**Calculated density of states near the Fermi level and work function of films with (110) faces**

For 16 films with (110) faces, the density of states near the Fermi level and work function were calculated with PBEsol, using GPAW. The results are gathered in the table below. These calculations start from structures that had been relaxed with PBE, not with the method used for the values themselves.

| crystal | crystal structure | film | DOS within 0.2 eV of the Fermi level (states/eV per atom) | work function (eV) |
|---|---|---|---|---|
| SrN2(110) | I4/mmm | 13.6 Å | 0.56 | 1.67 |
| PbBi(110) | P4/mmm | 5.0 Å | 0.47 | 3.50 |
| MnO(110) | – | 9 Å, Mn at the surface | 0.58 | 3.56 |
| ZrTaC2(110) | P4/mmm | 9.2 Å | 0.23 | 3.56 |
| TaVC2(110) | P4/mmm | 10.9 Å | 0.54 | 4.03 |
| Sc3Cd2Ag5(110) | – | 12 Å, Cd at the surface | 0.69 | 4.12 |
| LiInO(110) | – | 9 Å, In at the surface | 0.16 | 4.19 |
| TiAl4(110) | C2/m | 9.0 Å | 0.67 | 4.21 |
| Sn(110) | – | 10 Å, Sn at the surface | 0.56 | 4.25 |
| CuW(110) | P4/mmm | 14.9 Å | 0.82 | 4.49 |
| Al2Pt(110) | antifluorite | 8.4 Å | 0.40 | 4.54 |
| TiNiGe2(110) | – | 10 Å, Ni at the surface | 0.65 | 4.55 |
| Mo(110) | bcc | 13.4 Å | 0.83 | 4.64 |
| AlRu(110) | CsCl type | 4.2 Å | 1.59 | 4.79 |
| ZnCu(110) | CsCl type | 10.5 Å | 0.31 | 4.82 |
| InAuPdPt(110) | Pmm2 | 4.8 Å | 0.37 | 4.93 |

In this table the work function and the density of states near the Fermi level show no clear relation to each other. AlRu(110) and ZnCu(110) have nearly the same work function (4.79 eV and 4.82 eV), but clearly different densities of states near the Fermi level: 1.59 states/eV per atom and 0.31 states/eV per atom. The work function ranges from 1.67 eV for SrN2(110) to 4.93 eV for InAuPdPt(110).